## Computed distance to the site's neighbours and substitution energy for a set of point defects in crystals that contain calcium

I calculated the distance to the site's neighbours and substitution energy of 8 point defects in crystals that contain calcium with r2SCAN+D3(BJ)-ATM, using the unnamed code, and the values are collected below.

| crystal | crystal structure | defect | mean distance to neighbours (Å) | substitution energy (eV) |
|---|---|---|---|---|
| CaO | rock salt | Br-doped, cell of 32 atoms | 2.652 | 6.1 |
| Ca3SnO | Pm-3m | Ge-doped, cell of 40 atoms | 3.350 | 0.4 |
| CaMoO4 | I4_1/a | Ta-doped, cell of 48 atoms | 1.864 | 0.0 |
| CaWO4 | I4_1/a | Ba-doped, cell of 24 atoms | 2.639 | 0.7 |
| CaClF | P6_3/mmc | Sc-doped, cell of 24 atoms | 2.120 | 2.2 |
| CaCuAs | P6_3/mmc | Te-doped, cell of 24 atoms | 2.542 | 0.9 |
| CaF2 | fluorite | Hf-doped, cell of 24 atoms | 2.329 | 5.5 |
| Ca2Ta2O7 | Fd-3m | Se-doped, cell of 44 atoms | 2.420 | 6.1 |

The largest distance to the site's neighbours I found is that of Ge-doped Ca3SnO (3.350 Å). The smallest distance to the site's neighbours is that of Ta-doped CaMoO4 (1.864 Å). In this table I see no clear relation between the substitution energy and the distance to the site's neighbours. The defects are neutral, and their energies refer to atoms exchanged with the pure elements.